Using VASP at the PBE+D3(BJ) level, we obtained the density of states near the Fermi level and outward shift of the neighbours of 11 point defects in crystals that contain platinum, as listed below.

```
crystal     crystal structure                                                      defect  DOS within 0.4 eV of the Fermi level (states/eV per atom)  mean outward shift of neighbours (Å)
PtTe2               CdI2 type                                Pt vacancy, cell of 26 atoms                                                       0.44                                 0.083
PtAs2                   P-3m1                                Pt vacancy, cell of 26 atoms                                                       0.38                                 0.136
TiPt2Se4S2               P3m1  Ti-on-Pt antisite (next to 3 S and 3 Se), cell of 36 atoms                                                       0.35                                 0.047
TiPt2Se6                P-3m1                  Se vacancy (site 1 of 3), cell of 35 atoms                                                       0.34                                 0.004
PtSe2               CdI2 type                                Se vacancy, cell of 26 atoms                                                       0.34                                 0.017
Pt3TeSe5                 P3m1                  Se vacancy (site 5 of 5), cell of 35 atoms                                                       0.33                                 0.024
Pt5Se6S4                   Cm                  Pt vacancy (site 4 of 5), cell of 29 atoms                                                       0.33                                 0.082
PtSnSe4                 P-3m1          Sn-on-Se antisite (next to 3 Sn), cell of 24 atoms                                                       0.29                                 0.027
Pt2Se3S                  P3m1                          Se-on-S antisite, cell of 24 atoms                                                       0.24                                 0.037
HfTiPtSe6                P3m1                         Pt-on-Ti antisite, cell of 36 atoms                                                       0.23                                −0.013
Pt2TeS3                  P3m1                          S-on-Te antisite, cell of 24 atoms                                                       0.22                                −0.055
```

Among the crystals listed, the highest density of states near the Fermi level is found for the Pt vacancy in PtTe2, at 0.44 states/eV per atom, while the S-on-Te antisite in Pt2TeS3 has the lowest, at 0.22 states/eV per atom. A higher density of states near the Fermi level is, for most entries, accompanied by a larger outward shift of the neighbours. Exceptions do occur. The Se vacancy in TiPt2Se6 has a higher density of states near the Fermi level than the Se-on-S antisite in Pt2Se3S (0.34 states/eV per atom against 0.24 states/eV per atom), yet its outward shift of the neighbours is smaller (0.004 Å against 0.037 Å).